Calculated substitution energy, distance to the site's neighbours and change in volume per atom of gallium-doped crystals that contain oxygen

Below are 16 gallium-doped crystals that contain oxygen with their substitution energy, distance to the site's neighbours and change in volume per atom, each calculated with MACE-MPA-0+D3(BJ) using MACE 0.3.16.

```
crystal    crystal structure                      defect  substitution energy (eV)  mean distance to neighbours (Å)  change in volume (%)
SiO2                  P3_121  Ga-doped, cell of 27 atoms                     5.010                             1.82                 3.139
Si3GeO8                 Cmmm  Ga-doped, cell of 24 atoms                     3.832                             1.94                 2.724
Mg2TiSiO6                 R3  Ga-doped, cell of 40 atoms                     3.382                             1.98                 2.511
SiGeO4                C222_1  Ga-doped, cell of 24 atoms                     1.215                             1.83                 2.159
MgO                rock salt  Ga-doped, cell of 32 atoms                     4.341                             2.22                 1.842
AlInCdO4                 R3m  Ga-doped, cell of 28 atoms                     2.605                             1.97                 1.165
Mg3ZnO4               P4/mmm  Ga-doped, cell of 32 atoms                     1.015                             2.04                 0.939
MgZnO2                  P3m1  Ga-doped, cell of 32 atoms                    -0.217                             1.89                 0.607
ZnGeO3                  Pnma  Ga-doped, cell of 40 atoms                     0.245                             1.99                 0.551
GeO2                P4_2/mnm  Ga-doped, cell of 24 atoms                     0.704                             1.96                 0.458
Zn4SiSnO8                I-4  Ga-doped, cell of 28 atoms                    -0.474                             1.88                 0.184
ZnAl2SiO6              P-3m1  Ga-doped, cell of 40 atoms                     0.868                             2.03                 0.149
MgZn7O8                 Amm2  Ga-doped, cell of 32 atoms                    -0.558                             1.89                 0.144
ZnN2O6                  Pa-3  Ga-doped, cell of 36 atoms                    -0.105                             2.05                 0.013
MgAl2SiO6              P-3m1  Ga-doped, cell of 40 atoms                     1.432                             2.00                -0.820
TiSnO4                 I-4m2  Ga-doped, cell of 30 atoms                     0.614                             2.05                -1.113
```

The substitution energy spans from -0.558 eV for Ga-doped MgZn7O8 to 5.010 eV for Ga-doped SiO2. Crystals with a larger change in volume per atom mostly have a higher substitution energy as well, though the trend is not strict. Compare Ga-doped MgZnO2 and Ga-doped MgAl2SiO6. The change in volume per atom is larger for Ga-doped MgZnO2 (0.607 % against -0.820 %), but the substitution energy of Ga-doped MgZnO2 is lower (-0.217 eV against 1.432 eV), contrary to the trend. The defects are neutral, and their energies are for atoms exchanged with the pure elements.